**Calculated maximum zone-centre phonon frequency without LO shift and density: crystals of space group Pm**

This table covers 9 crystals of space group Pm. For each crystal it gives maximum zone-centre phonon frequency without LO shift and density, as calculated with MACE-MPA-0 in MACE.

```
crystal        max. phonon at Γ, no LO shift (cm⁻¹)  density (g/cm³)
Pt4Si3Ge                                        364             12.5
PdPt2RuSi2Ge2                                   349             10.7
CrMoBiSb3                                       225              8.3
V3CoNi3Si                                       319              7.4
CoNiRu2Si4                                      383              7.0
Ni4Si3Ge                                        360              6.5
TiTaV2O8                                        739              5.7
Mg3Cd5O8                                        535              5.3
Sn3P2N2                                         666              5.1
```

A higher maximum zone-centre phonon frequency without LO shift mostly goes with a lower density. This is a tendency, not a strict rule. One exception is Pt4Si3Ge. Its maximum zone-centre phonon frequency without LO shift of 364 cm⁻¹ exceeds the 319 cm⁻¹ of V3CoNi3Si. Its density, 12.5 g/cm³, is nevertheless higher than the 7.4 g/cm³ of V3CoNi3Si. Compare Pt4Si3Ge and Ni4Si3Ge. Their maximum zone-centre phonon frequency without LO shift is almost equal: 364 cm⁻¹ and 360 cm⁻¹. Their density is not: 12.5 g/cm³ and 6.5 g/cm³.